## Films that contain oxygen compared by ionisation energy, minimum direct gap and electron affinity

For 18 films that contain oxygen, the table gives the ionisation energy, minimum direct gap and electron affinity as calculated with WC in SIESTA 5.4.2. The structures come from an earlier relaxation with PBEsol.

```json
[
  {"crystal": "SrWO4(001)", "crystal structure": "I4_1/a", "film": "11.8 Å", "ionisation energy (eV)": 6.89, "minimum direct gap (eV)": 4.301, "electron affinity (eV)": 2.59},
  {"crystal": "Sc2Si2O7(110)", "crystal structure": "C2/m", "film": "10.1 Å", "ionisation energy (eV)": 7.13, "minimum direct gap (eV)": 4.250, "electron affinity (eV)": 2.97},
  {"crystal": "Al2O3(100)", "crystal structure": "C2/m", "film": "5.7 Å", "ionisation energy (eV)": 7.14, "minimum direct gap (eV)": 4.229, "electron affinity (eV)": 2.95},
  {"crystal": "La2O3(0001)", "crystal structure": "P-3m1", "film": "6.0 Å", "ionisation energy (eV)": 5.47, "minimum direct gap (eV)": 4.189, "electron affinity (eV)": 1.33},
  {"crystal": "ZrO2(001)", "crystal structure": "–", "film": "8 Å, O at the surface", "ionisation energy (eV)": 7.02, "minimum direct gap (eV)": 3.808, "electron affinity (eV)": 3.21},
  {"crystal": "SiO2(0001)", "crystal structure": "P3_221", "film": "7.3 Å", "ionisation energy (eV)": 8.56, "minimum direct gap (eV)": 3.708, "electron affinity (eV)": 4.87},
  {"crystal": "LiTaO3(11-20)", "crystal structure": "R3c", "film": "10.3 Å", "ionisation energy (eV)": 6.72, "minimum direct gap (eV)": 3.361, "electron affinity (eV)": 3.36},
  {"crystal": "GaPO4(100)", "crystal structure": "I-4", "film": "9.9 Å", "ionisation energy (eV)": 8.47, "minimum direct gap (eV)": 3.270, "electron affinity (eV)": 5.20},
  {"crystal": "LiIO3(10-10)", "crystal structure": "P6_3", "film": "14.0 Å", "ionisation energy (eV)": 6.47, "minimum direct gap (eV)": 3.264, "electron affinity (eV)": 3.25},
  {"crystal": "Y2ScAlO6(11-20)", "crystal structure": "P-6m2", "film": "7.0 Å", "ionisation energy (eV)": 5.00, "minimum direct gap (eV)": 3.250, "electron affinity (eV)": 1.75},
  {"crystal": "MgO(10-10)", "crystal structure": "–", "film": "12 Å, Mg at the surface", "ionisation energy (eV)": 5.11, "minimum direct gap (eV)": 3.240, "electron affinity (eV)": 1.87},
  {"crystal": "LaLuY2O6(010)", "crystal structure": "–", "film": "8 Å, Lu at the surface", "ionisation energy (eV)": 4.46, "minimum direct gap (eV)": 3.160, "electron affinity (eV)": 1.54},
  {"crystal": "SiGeN2O(001)", "crystal structure": "P2_1", "film": "14.4 Å", "ionisation energy (eV)": 6.43, "minimum direct gap (eV)": 3.063, "electron affinity (eV)": 3.63},
  {"crystal": "SrHf2PbO6(100)", "crystal structure": "I-42m", "film": "8.6 Å", "ionisation energy (eV)": 5.56, "minimum direct gap (eV)": 2.903, "electron affinity (eV)": 2.65},
  {"crystal": "BaLa2HfO6(001)", "crystal structure": "P2_1/c", "film": "4.4 Å", "ionisation energy (eV)": 2.92, "minimum direct gap (eV)": 2.400, "electron affinity (eV)": 0.84},
  {"crystal": "MgZn2O3(100)", "crystal structure": "Cmc2_1", "film": "14.6 Å", "ionisation energy (eV)": 6.39, "minimum direct gap (eV)": 1.853, "electron affinity (eV)": 4.54},
  {"crystal": "Ca4As2O(100)", "crystal structure": "I4/mmm", "film": "4.5 Å", "ionisation energy (eV)": 2.81, "minimum direct gap (eV)": 1.665, "electron affinity (eV)": 1.15},
  {"crystal": "Ag2O(111)", "crystal structure": "Pn-3m", "film": "8.2 Å", "ionisation energy (eV)": 5.11, "minimum direct gap (eV)": 0.616, "electron affinity (eV)": 4.52}
]
```

The electron affinity and the ionisation energy mostly go up together in this table. The tendency fails for Ag2O(111) against SrWO4(001): the electron affinity of Ag2O(111) is larger (4.52 eV versus 2.59 eV), and still its ionisation energy is lower (5.11 eV versus 6.89 eV). Splitting the table, we find a mean electron affinity of 1.24 eV among the 3 crystals that contain lanthanum and 3.23 eV among the remaining ones. We find the largest electron affinity for GaPO4(100), at 5.20 eV, and the smallest electron affinity for BaLa2HfO6(001), at 0.84 eV.